Calculations with r2SCAN+rVV10, run in VASP 6.6.1, provide the energy above the bulk, mean nearest-neighbour distance and effective electron mass of the 10 sheets that contain oxygen below.

```
crystal	form	energy above the bulk (J/m²)	mean nearest-neighbour distance (Å)	electron mass (mₑ)
Tl2O	2 layers	0.373	2.5284	0.16
Bi2BrClO2	single layer	0.356	2.5842	0.27
GeO	single layer	0.616	2.0594	0.40
SnPb3O4	single layer	0.431	2.2407	0.47
WMoO6	single layer	0.422	1.7760	0.52
B2O3	4 layers	0.349	1.3670	0.58
PbO	4 layers	0.306	2.2489	0.59
HfSnO3	2 layers	0.249	2.0871	0.87
CrClO	2 layers	0.254	2.0911	1.16
NbSn2BiO6	2 layers	0.267	2.0641	1.26
```

A higher energy above the bulk generally goes along with a smaller effective electron mass in this table, although the trend is not strict. One exception involves GeO and Tl2O. The energy above the bulk of GeO (0.616 J/m²) exceeds that of Tl2O (0.373 J/m²), while its effective electron mass (0.40 mₑ) is larger than that of Tl2O (0.16 mₑ). Likewise, SnPb3O4 has a higher energy above the bulk than Bi2BrClO2 (0.431 J/m² against 0.356 J/m²) and still a larger effective electron mass (0.47 mₑ against 0.27 mₑ). The mean effective electron mass is 0.87 mₑ for the 3 crystals that contain tin and 0.53 mₑ for all other entries.